Defect formation energy and density of states near the Fermi level computed for point defects in crystals that contain silicon

For 15 point defects in crystals that contain silicon, the table reports the defect formation energy and density of states near the Fermi level, computed at the PBE level in GPAW.

```
crystal     crystal structure                                                       defect  defect formation energy (eV)  DOS within 0.4 eV of the Fermi level (states/eV per atom)
SiGe7                      Cm                                 Si vacancy, cell of 31 atoms                         2.031                                                       0.15
SiGe2Pb3                 P3m1  Ge-on-Pb antisite (next to 1 Ge and 3 Si), cell of 24 atoms                        −0.198                                                       0.18
La2SiGe                  Amm2                  La vacancy (15-fold site), cell of 31 atoms                         2.664                                                       0.80
Si3GeSn2                 P3m1                          Si-on-Ge antisite, cell of 24 atoms                         0.078                                                       0.09
Ca2Si3C                   R32   Ca vacancy (next to 2 C, 6 Ca and 12 Si), cell of 23 atoms                         2.118                                                       0.30
CoNi3Si8                Pm-3m                                 Si vacancy, cell of 23 atoms                         1.395                                                       0.28
Si2Ge3Sn3                P3m1  Sn-on-Si antisite (next to 1 Ge and 3 Sn), cell of 32 atoms                         0.182                                                       0.10
La2FeRuSi2              P-4m2                                 La vacancy, cell of 23 atoms                         2.923                                                       0.81
Si2GeSnC2                P3m1                             O interstitial, cell of 25 atoms                        −2.077                                                       0.09
HfTi2TaSi8                 Pm                   Si vacancy (site 4 of 8), cell of 23 atoms                         0.851                                                       0.30
MoSiGe                   I4mm                          Ge-on-Mo antisite, cell of 27 atoms                         4.517                                                       0.29
Si5Ge2SnC4               P3m1                    C vacancy (site 3 of 4), cell of 35 atoms                         1.889                                                       0.19
Si3Ge5C4                   Pm             Si-on-C antisite (site 3 of 4), cell of 24 atoms                         0.751                                                       0.07
WSiC2                  P6_3mc                                  W vacancy, cell of 31 atoms                         2.272                                                       0.36
CoNiSi4                P4/mmm                          Si-on-Ni antisite, cell of 24 atoms                         2.999                                                       0.26
```

In general, a higher defect formation energy is accompanied by a higher density of states near the Fermi level, with some exceptions. The Si-on-Ni antisite in CoNiSi4 and the Ca vacancy in Ca2Si3C run against the tendency: with a defect formation energy of 2.999 eV against 2.118 eV, the Si-on-Ni antisite in CoNiSi4 has the higher defect formation energy, whereas its density of states near the Fermi level, 0.26 states/eV per atom against 0.30 states/eV per atom, is lower. The La vacancy in La2FeRuSi2 shows the highest density of states near the Fermi level in the set, 0.81 states/eV per atom, while the Si-on-C antisite in Si3Ge5C4 shows the lowest, 0.07 states/eV per atom. Separating the 4 crystals that contain tin from the others gives mean values of the density of states near the Fermi level of 0.12 states/eV per atom and 0.35 states/eV per atom, respectively. Each defect is neutral. The reference for its energy is the exchange of atoms with the pure elements.